### Table of electron affinity, minimum direct gap and ionisation energy for films with (11-20) faces

The values in the table are computed ones: the electron affinity, minimum direct gap and ionisation energy of 15 films with (11-20) faces, from LDA runs in Quantum ESPRESSO. The crystal structures were relaxed beforehand with PBEsol, a different method from the one used for these values.

| crystal | crystal structure | film | electron affinity (eV) | minimum direct gap (eV) | ionisation energy (eV) |
|---|---|---|---|---|---|
| Rb3Sr3C3S2O7F3(11-20) | – | 8 Å, S at the surface | 2.52 | 2.975 | 5.439 |
| SiC(11-20) | wurtzite | 12.3 Å, H-capped | 2.65 | 2.534 | 5.179 |
| BaTiSe3(11-20) | P3m1 | 9.0 Å | 3.39 | 0.884 | 4.174 |
| SiGe2(11-20) | P3m1 | 7.9 Å, H-capped | 3.52 | 1.147 | 4.666 |
| SiGe(11-20) | R-3m | 7.9 Å, H-capped | 3.60 | 1.117 | 4.713 |
| Si5Sn(11-20) | P3m1 | 7.9 Å, H-capped | 3.72 | 1.094 | 4.815 |
| ScTlSe2(11-20) | R-3m | 7.8 Å | 3.80 | 1.473 | 5.042 |
| Al2O3(11-20) | R-3c | 9.6 Å | 4.03 | 3.237 | 7.269 |
| Cd2TeS(11-20) | – | 8 Å, Te at the surface | 4.08 | 1.731 | 5.816 |
| ZnCd2Te2S(11-20) | P3m1 | 8.6 Å | 4.22 | 1.363 | 5.584 |
| InAlSb2(11-20) | R3m | 11.2 Å | 4.37 | 0.700 | 4.900 |
| CdHg2Te3(11-20) | P3m1 | 9.2 Å | 4.45 | 0.736 | 5.189 |
| CdPbTe2(11-20) | R-3m | 8.8 Å | 4.49 | 0.964 | 4.934 |
| MgZnHgS3(11-20) | P3m1 | 7.9 Å | 4.51 | 1.734 | 6.242 |
| InGaZnO4(11-20) | R3m | 8.3 Å | 5.09 | 1.515 | 6.459 |

Most crystals with a larger minimum direct gap also show a higher ionisation energy, but this holds as a tendency rather than a rule. Compare SiGe2(11-20) with CdHg2Te3(11-20). Although SiGe2(11-20) has a larger minimum direct gap (1.147 eV versus 0.736 eV), its ionisation energy is lower (4.666 eV versus 5.189 eV). A further exception is Rb3Sr3C3S2O7F3(11-20) compared with InGaZnO4(11-20): Rb3Sr3C3S2O7F3(11-20) has the larger minimum direct gap (2.975 eV against 1.515 eV), yet its ionisation energy is lower (5.439 eV against 6.459 eV). Averaged over the 3 crystals that contain oxygen, the minimum direct gap is 2.576 eV. For the remaining crystals the average is 1.290 eV.